## Table of density and basal-plane Drude plasma energy for crystals of three elements

The table lists 12 crystals of three elements together with their density and basal-plane Drude plasma energy, as calculated with PBEsol in VASP 6.6.1.

| crystal | structure | density (g/cm³) | basal-plane Drude plasma energy (eV) |
|---|---|---|---|
| NaZnSb | P4/nmm | 4.88 | 2.1 |
| Ni3CuSn2 | P6/mmm | 8.42 | 3.2 |
| TiMoN | I4_1md | 7.41 | 3.5 |
| La2CF | R-3m | 6.79 | 4.6 |
| TiAl2Cu | R3m | 4.62 | 4.6 |
| TaAl3Ni2 | P4/mmm | 7.94 | 4.7 |
| AlCoIr2 | P3m1 | 14.89 | 5.2 |
| TaMoN2 | P-6m2 | 12.43 | 5.3 |
| InPt2Ir | P4/mmm | 18.47 | 6.0 |
| NiPtGe3 | P3m1 | 9.74 | 6.8 |
| TiTaNb2 | P4mm | 10.00 | 7.3 |
| Ti2TaMo3 | P4/mmm | 9.97 | 7.6 |

On the whole, the basal-plane Drude plasma energy follows the density upward, although some crystals may not fit the trend. Compare AlCoIr2 with NiPtGe3. The density is higher for AlCoIr2 (14.89 g/cm³ against 9.74 g/cm³), but the basal-plane Drude plasma energy of AlCoIr2 is lower (5.2 eV against 6.8 eV). For the 4 crystals that contain tantalum, the basal-plane Drude plasma energy comes to 6.2 eV on average, against 4.5 eV for the remaining ones.